**Table of band gap and effective hole mass for crystals that contain aluminium**

Using GPAW 26.7.0 with r2SCAN, I obtained the band gap and effective hole mass of 8 crystals that contain aluminium, listed in the table below.

| crystal | structure | band gap (eV) | hole mass (mₑ) |
|---|---|---|---|
| AlIn2As3 | Pm | 0.754 | 0.1 |
| AlGa3SbP3 | R3m | 0.900 | 0.2 |
| AlGaInAs3 | Imm2 | 0.982 | 0.2 |
| Al3Sb2As | Cm | 1.223 | 0.2 |
| Al3InAg4Te8 | C2 | 1.284 | 0.3 |
| MgZn5Al4N8 | C2 | 1.728 | 1.3 |
| LaLuAl2O6 | P-3m1 | 3.981 | 2.0 |
| Sc2AlInSi4O14 | C2 | 4.589 | 2.7 |

The effective hole mass ranges from 0.1 mₑ for AlIn2As3 to 2.7 mₑ for Sc2AlInSi4O14. There is a general tendency for the effective hole mass to be larger when the band gap is larger.